A comparison of surface energy and mean nearest-neighbour distance in films with (001) faces

The 16 films with (001) faces considered here were each calculated with PET-OMAD-S, using UPET 0.3.1, and their surface energy and mean nearest-neighbour distance are collected in the table.

```
crystal        crystal structure    film  surface energy (J/m²)  mean nearest-neighbour distance (Å)
WMo2(001)                   Fmmm   6.7 Å                    3.1                               2.6612
RhRu3(001)                  Cmcm   6.5 Å                    2.7                               2.5676
Sc2InN3(001)                Immm   9.7 Å                    2.7                               2.1393
GeO2(001)               I4_1/amd   9.1 Å                    1.8                               1.8846
Ta2NbGe6(001)               C222  20.5 Å                    1.7                               2.6394
PtSi(001)                   Pnma  11.9 Å                    1.7                               2.4136
ScAu2(001)                I4/mmm  17.6 Å                    1.6                               2.8517
ZrN(001)               rock salt  13.8 Å                    1.4                               2.2356
AlAu2(001)                I4/mmm   8.7 Å                    1.4                               2.7011
RuS2(001)                   Pnnm   3.6 Å                    1.2                               2.1800
PdSi(001)                   Pmmn  10.0 Å                    1.2                               2.4221
MgC2(001)                 I4/mmm   8.4 Å                    1.1                               1.5665
MgO(001)               rock salt  17.0 Å                    1.0                               2.1031
YSe(001)               rock salt  11.4 Å                    0.5                               2.7992
Ba2IrO4(001)              I4/mmm  13.1 Å                    0.4                               2.2106
SnTe2(001)                  Pa-3   7.5 Å                    0.1                               2.8215
```

Of all entries, ScAu2(001) has the largest mean nearest-neighbour distance and MgC2(001) the smallest mean nearest-neighbour distance, at 2.8517 Å and 1.5665 Å respectively. Taken across the table, mean nearest-neighbour distance and surface energy vary without any evident pattern between them. A comparison of WMo2(001) and AlAu2(001) shows that a nearly equal mean nearest-neighbour distance (2.6612 Å, 2.7011 Å) can go with a clearly different surface energy (3.1 J/m², 1.4 J/m²).